Here we report the formation energy, density and mean nearest-neighbour distance for 13 crystals that contain lanthanum, all calculated with PBEsol using VASP 6.6.1.

```
crystal              formation energy (eV/atom)  density (g/cm³)  mean nearest-neighbour distance (Å)
LaSc2AlO6 (R32)                           -3.29            4.798                                1.954
KLaTi2O6 (I-42m)                          -3.14            5.234                                2.079
NaLaZr2O6 (Amm2)                          -3.26            5.264                                2.127
LaYMgO4 (Aem2)                            -3.28            5.841                                2.087
La4As3P (Pm-3m)                           -1.54            6.002                                3.039
La2YTiO6 (P3m1)                           -3.26            6.172                                2.229
La4MnFe3Si4 (P-4m2)                       -0.60            6.393                                2.546
LaScTaNbO8 (I-4)                          -3.19            6.625                                1.957
LaTeO (Cmce)                              -2.44            6.832                                2.553
La4InCuO8 (C2/m)                          -2.68            6.957                                2.169
La2CrSnO6 (P4/mmm)                        -2.49            7.135                                2.109
La3In4I (I4/mcm)                          -0.81            7.301                                3.040
LaCeOs4 (F-43m)                           -0.10           15.768                                2.838
```

As a rule, though not without exceptions, the density is higher where the formation energy is higher. The tendency does not hold for La4MnFe3Si4 and La2CrSnO6. Although La4MnFe3Si4 has a higher formation energy (-0.60 eV/atom, against -2.49 eV/atom for La2CrSnO6), its density of 6.393 g/cm³ is lower than the 7.135 g/cm³ of La2CrSnO6.